Calculated distance to the site's neighbours and change in volume per atom for point defects in crystals that contain sulfur

The table lists distance to the site's neighbours and change in volume per atom for 12 point defects in crystals that contain sulfur. All values were calculated with MACE-MPA-0 in MACE.

```json
[
  {"crystal": "K2Sb4S7", "crystal structure": "C2/c", "defect": "Pb-doped, cell of 26 atoms", "mean distance to neighbours (Å)": 2.89, "change in volume (%)": 1.736},
  {"crystal": "HgS", "crystal structure": "P3_221", "defect": "Bi-doped, cell of 24 atoms", "mean distance to neighbours (Å)": 2.75, "change in volume (%)": 1.657},
  {"crystal": "Cd3SeS2", "crystal structure": "P-3m1", "defect": "As-doped, cell of 24 atoms", "mean distance to neighbours (Å)": 2.80, "change in volume (%)": 1.066},
  {"crystal": "MgZn2CdS4", "crystal structure": "R3m", "defect": "6.25% P", "mean distance to neighbours (Å)": 2.38, "change in volume (%)": 0.826},
  {"crystal": "Pb7Se2S5", "crystal structure": "P-1", "defect": "Al-doped, cell of 28 atoms", "mean distance to neighbours (Å)": 2.79, "change in volume (%)": -0.223},
  {"crystal": "TiS", "crystal structure": "NiAs type", "defect": "Mo-doped, cell of 36 atoms", "mean distance to neighbours (Å)": 2.49, "change in volume (%)": -0.453},
  {"crystal": "Zn5CdS6", "crystal structure": "R3m", "defect": "5% Al", "mean distance to neighbours (Å)": 2.30, "change in volume (%)": -0.492},
  {"crystal": "Pb2SeS", "crystal structure": "Pm", "defect": "25% As", "mean distance to neighbours (Å)": 3.01, "change in volume (%)": -1.217},
  {"crystal": "Cr2CdS4", "crystal structure": "spinel", "defect": "12.5% Co", "mean distance to neighbours (Å)": 2.33, "change in volume (%)": -1.490},
  {"crystal": "MgSc2S4", "crystal structure": "spinel", "defect": "Al-doped, cell of 28 atoms", "mean distance to neighbours (Å)": 2.47, "change in volume (%)": -1.598},
  {"crystal": "ScS", "crystal structure": "rock salt", "defect": "N-doped, cell of 32 atoms", "mean distance to neighbours (Å)": 2.30, "change in volume (%)": -1.794},
  {"crystal": "Pb4Se3S", "crystal structure": "P4/mmm", "defect": "25% Au", "mean distance to neighbours (Å)": 3.01, "change in volume (%)": -3.457}
]
```

No clear tendency links the change in volume per atom to the distance to the site's neighbours in these data. Of the crystals in the table, 4 contain selenium. Their mean distance to the site's neighbours is 2.90 Å. For the rest the mean is 2.49 Å.